Crystals that contain tungsten: formation energy, mean nearest-neighbour distance and net spin moment per atom

For 17 crystals that contain tungsten, the table lists formation energy, mean nearest-neighbour distance and net spin moment per atom as calculated at the PBEsol level in the unnamed code.

| crystal | formation energy (eV/atom) | mean nearest-neighbour distance (Å) | net moment per atom (μB) |
|---|---|---|---|
| HfTiW2O8 (P2/m) | −2.5182 | 1.9828 | 0.035 |
| TiAl10W (P312) | −0.1738 | 2.7579 | 0.042 |
| TaRu2W (Heusler) | 0.0891 | 2.6967 | 0.079 |
| VWO5 (Amm2) | −2.2072 | 1.8639 | 0.105 |
| Ta2MnCrW2 (C2/m) | −0.0206 | 2.6318 | 0.127 |
| HfTi2WO8 (Cmm2) | −2.8729 | 1.9621 | 0.134 |
| CuWO4 (P2/c) | −1.6138 | 1.8659 | 0.165 |
| Ti2VWO8 (Pm) | −2.6598 | 1.9208 | 0.169 |
| Nb2VWO8 (Cmm2) | −2.4345 | 1.9650 | 0.193 |
| VWO4 (P2_1/m) | −2.1183 | 1.9177 | 0.205 |
| CoIr3W2 (R-3m) | 0.1389 | 2.5401 | 0.221 |
| TaV2WO8 (Cmm2) | −2.4455 | 1.9373 | 0.232 |
| Zr2VWO8 (Cmmm) | −2.7474 | 1.9753 | 0.249 |
| TiNbCo8W2 (R3m) | −0.1442 | 2.4343 | 0.268 |
| V3WO8 (C2/m) | −2.3439 | 1.9321 | 0.389 |
| MnW (Cmm2) | 0.1436 | 2.4819 | 0.600 |
| MnWO4 (P2/c) | −1.9850 | 1.8884 | 0.833 |

There is no evident tendency linking mean nearest-neighbour distance and net spin moment per atom among these entries.